Table of electron affinity, band gap and ionisation energy for films with (100) faces

For 11 films with (100) faces, the electron affinity, band gap and ionisation energy were calculated with HSE06@PBE, using GPAW 26.7.0, and the results are collected in the table. Before these calculations, the crystal structures had been relaxed with PBEsol.

| crystal | crystal structure | film | electron affinity (eV) | band gap (eV) | ionisation energy (eV) |
|---|---|---|---|---|---|
| SnO2(100) | P4_2/mnm | 11.9 Å | 6.4 | 2.905 | 9.302 |
| ZnSiO3(100) | C2/m | 5.9 Å | 3.8 | 4.392 | 8.221 |
| HfSiO4(100) | Pmn2_1 | 4.5 Å | 3.0 | 4.685 | 7.691 |
| AlB2N3(100) | I-4m2 | 8.1 Å | 3.6 | 2.794 | 6.385 |
| BaIF(100) | P4/nmm | 13.8 Å | 1.2 | 4.583 | 5.806 |
| AlIn2P3(100) | I-4m2 | 8.1 Å | 3.8 | 1.947 | 5.763 |
| Zn2CdTe3(100) | I-4m2 | 6.6 Å | 3.4 | 2.170 | 5.609 |
| BaSeS3(100) | P2_1/m | 21.7 Å | 3.4 | 1.882 | 5.267 |
| GePbSeS(100) | Pmn2_1 | 8.0 Å | 3.6 | 1.384 | 5.021 |
| Ba2ZrS4(100) | I4/mmm | 7.4 Å | 2.9 | 2.018 | 4.910 |
| CsRbSe(100) | P4/nmm | 5.7 Å | 1.3 | 2.324 | 3.615 |

Crystals with a higher ionisation energy tend to have a larger band gap as well. The ionisation energy of AlIn2P3(100) is higher than that of CsRbSe(100), 5.763 eV compared with 3.615 eV, and still its band gap is smaller: 1.947 eV for AlIn2P3(100), 2.324 eV for CsRbSe(100).

Splitting the table into the 3 crystals that contain oxygen and the rest gives mean band gap values of 3.994 eV and 2.388 eV. Of all crystals in the table, HfSiO4(100) has the largest band gap, at 4.685 eV, and GePbSeS(100) the smallest, at 1.384 eV. BaIF(100) and AlIn2P3(100) sit almost level in ionisation energy (5.806 eV and 5.763 eV), while their band gap values, 4.583 eV and 1.947 eV, are well apart.